### Crystals of space group P-3: net spin moments per atom

For 8 crystals of space group P-3 we calculated the net spin moments per atom with r2SCAN in VASP 6.6.1, and the table collects those values. We took the structures as relaxed with PBE+U and then ran the calculations on them. The mean atomic mass isn't something we calculated. It follows directly from the formula.

```
crystal       mean atomic mass (u)  net moment per atom (μB)
Li3Cr2TlF12                     31                     0.333
Na4Mn5O12                       27                     0.714
Li3Cr2AgF12                     26                     0.222
Na4Ti3Mn2O12                    26                     0.000
CsNiMo2O8                       43                     0.203
SrV2Si2O8                       29                     0.308
Na2Li2V5O12                     24                     0.238
RbNiRe2O8                       54                     0.083
```

For net spin moment per atom and mean atomic mass, there's no clear pattern across the table.

So a word of caution: whether every crystal here can be made is not something these calculations show, and a few are known only on paper.